**Crystals that contain oxygen compared by mean nearest-neighbour distance and density**

This table summarises the mean nearest-neighbour distance and density of 12 crystals that contain oxygen. The values are not measured but were calculated with PBE in SIESTA. It should be kept in mind that the mean atomic mass is determined by the formula, not by the calculations.

| crystal | structure | mean nearest-neighbour distance (Å) | density (g/cm³) | mean atomic mass (u) |
|---|---|---|---|---|
| ScZnGaO4 | R3m | 1.99 | 4.9 | 34.87 |
| GeO2 | P3_121 | 1.79 | 4.1 | 34.88 |
| ZrSiGeSnO8 | P-1 | 1.89 | 5.6 | 36.55 |
| AlInO3 | Cm | 1.93 | 5.3 | 37.96 |
| TiCd2SnO6 | R3 | 2.05 | 6.2 | 48.74 |
| KLiTa2O6 | R32 | 2.10 | 6.8 | 50.39 |
| Ru3WO8 | P2/m | 1.95 | 7.7 | 51.25 |
| CsAlSO | Pmm2 | 2.25 | 3.7 | 51.99 |
| LaLuTa2O8 | P2 | 2.00 | 8.4 | 66.98 |
| Na2Bi2S3O | Imm2 | 2.65 | 5.3 | 72.01 |
| TaBiO4 | P-4m2 | 2.16 | 9.8 | 75.65 |
| BaPbO3 | P6_3/mmc | 2.41 | 7.1 | 78.51 |

Within this set, the largest mean nearest-neighbour distance belongs to Na2Bi2S3O (2.65 Å), while the smallest mean nearest-neighbour distance is found for GeO2 (1.79 Å). In general, the mean atomic mass increases with the mean nearest-neighbour distance, although the correspondence is not strict. ScZnGaO4 departs from this trend. Its mean nearest-neighbour distance is larger than that of ZrSiGeSnO8 (1.99 Å against 1.89 Å), yet its mean atomic mass is lower (34.87 u against 36.55 u). With a mean nearest-neighbour distance of 1.99 Å, ScZnGaO4 closely matches LaLuTa2O8 (2.00 Å), but the mean atomic mass of ScZnGaO4, 34.87 u, is clearly distinct from the 66.98 u of LaLuTa2O8.

It is generally found that PBE slightly overestimates volumes, which leads to densities that are slightly too low.